**Values of net spin moment per atom and mean nearest-neighbour distance in films with (110) faces that contain iron**

Using the unnamed code and PBEsol, we obtained the net spin moment per atom and mean nearest-neighbour distance of 18 films with (110) faces that contain iron, listed in the table that follows.

```
crystal	crystal structure	film	net moment per atom (μB)	mean nearest-neighbour distance (Å)
Fe2Co3Ni(110)	Pmm2	6.0 Å	1.84	2.420
FeNi(110)	P4/mmm	10.5 Å	1.68	2.447
TiAlFe2(110)	–	8 Å, Ti at the surface	0.26	2.464
MnFeNiPt(110)	P4mm	7.6 Å	1.93	2.465
Fe2NiRu(110)	P4/mmm	6.3 Å	1.37	2.430
Fe3Co5Pt2(110)	–	10 Å, Pt at the surface	1.74	2.387
FeCoB(110)	Fmmm	3.6 Å	1.11	1.957
MnFeCoSi(110)	–	8 Å, Fe at the surface	0.97	2.349
FeNi2(110)	I4/mmm	5.2 Å	1.41	2.430
Fe3Co5Mo2(110)	–	10 Å, Mo at the surface	1.48	2.407
Fe5Ni4Pt(110)	P4/mmm	3.6 Å	1.80	2.402
Mn2CrFePd2Si2(110)	–	8 Å, Cr at the surface	1.53	2.471
FeCo(110)	CsCl type	7.9 Å	2.22	2.380
AlFe(110)	–	8 Å, Al at the surface	0.68	2.475
Al5Fe3(110)	P4/mmm	8.3 Å	0.31	2.443
Mn2Fe2Co(110)	C2/m	11.1 Å	1.76	2.359
Fe5Co2Ni3(110)	P2/m	8.5 Å	1.84	2.388
MnFeCo2Ni2Pt2(110)	–	8 Å, Fe at the surface	1.48	2.450
```

We find no clear relation between the mean nearest-neighbour distance and the net spin moment per atom in this table.